**Crystals that contain sodium: calculated density, volume per atom and band gap**

The density, volume per atom and band gap given below for 8 crystals that contain sodium come from calculations with PBE in GPAW 26.7.0.

| crystal | density (g/cm³) | volume per atom (Å³) | band gap (eV) |
|---|---|---|---|
| KNaSe (Pnma) | 2.7 | 28.7 | 2.042 |
| Na2LiGa3Se3S3 (P31c) | 4.1 | 20.0 | 0.981 |
| NaLiAg2Te2 (P-3m1) | 5.6 | 24.6 | 0.531 |
| NaAgPdH4 (P4/nmm) | 4.7 | 12.1 | 0.616 |
| NaHf2CuSe5 (Cmcm) | 6.3 | 24.4 | 0.539 |
| NaCaLaBr6 (P312) | 3.6 | 34.8 | 3.639 |
| KNa3O2 (Pn-3m) | 2.3 | 16.9 | 1.507 |
| K7NaO4 (P-43m) | 2.3 | 21.7 | 1.655 |

The 3 crystals that contain potassium have a mean density of 2.4 g/cm³, compared with 4.9 g/cm³ for the others. The density and the band gap broadly move in opposite directions: a higher density usually comes with a smaller band gap. NaCaLaBr6 and KNa3O2 run against this tendency. Although the density of NaCaLaBr6 is higher, 3.6 g/cm³ as against 2.3 g/cm³, its band gap (3.639 eV) is larger than that of KNa3O2 (1.507 eV). Calculations of this kind do not show whether all of these crystals can be made, and some of them exist only on paper.